## Calculated volume per atom and density of crystals that contain sulfur

The table lists the volume per atom and density of 15 crystals that contain sulfur. All values were calculated with PET-OMat-S in UPET 0.3.1.

<table>
<tr><th>crystal</th><th>structure</th><th>volume per atom (Å³)</th><th>density (g/cm³)</th></tr>
<tr><td>Hf2Si2TeS</td><td>P4mm</td><td>19.545</td><td>8.11</td></tr>
<tr><td>PrTiSO2</td><td>P4/mmm</td><td>15.241</td><td>5.51</td></tr>
<tr><td>LaLuTa2S8</td><td>Cm</td><td>23.888</td><td>5.40</td></tr>
<tr><td>MgSnPbS3</td><td>P3m1</td><td>23.239</td><td>5.32</td></tr>
<tr><td>Cd6TeSeS4</td><td>P3m1</td><td>28.337</td><td>4.93</td></tr>
<tr><td>TiZnCu2Se2S2</td><td>Aem2</td><td>20.904</td><td>4.59</td></tr>
<tr><td>ZnGaAsS</td><td>R3m</td><td>22.134</td><td>4.54</td></tr>
<tr><td>CdSnSeS</td><td>Pmm2</td><td>32.152</td><td>4.42</td></tr>
<tr><td>CrGe2S3</td><td>Immm</td><td>18.703</td><td>4.34</td></tr>
<tr><td>Zn4CdS5</td><td>P3m1</td><td>21.326</td><td>4.16</td></tr>
<tr><td>Ga2S3</td><td>R-3</td><td>19.456</td><td>4.02</td></tr>
<tr><td>BaTiS3</td><td>P6_3/mmc</td><td>23.381</td><td>4.00</td></tr>
<tr><td>V2S5</td><td>C2/c</td><td>18.141</td><td>3.43</td></tr>
<tr><td>TiCrS4</td><td>Cmmm</td><td>18.627</td><td>3.39</td></tr>
<tr><td>Al4Te2SeS</td><td>Pm</td><td>29.169</td><td>3.37</td></tr>
</table>

These data show no clear trend of volume per atom with density. To get the density, divide the mean atomic mass by the volume per atom. For mass in u and volume in Å³, the result times 1.6605 is in g/cm³. V2S5 and Al4Te2SeS have nearly the same density, at 3.43 g/cm³ and 3.37 g/cm³. Their volume per atom differs clearly, at 18.141 Å³ and 29.169 Å³. The 4 crystals that contain selenium have a mean volume per atom of 27.640 Å³. The others have a mean of 20.335 Å³.

The calculations say nothing about whether these crystals can be made. Some have only been computed.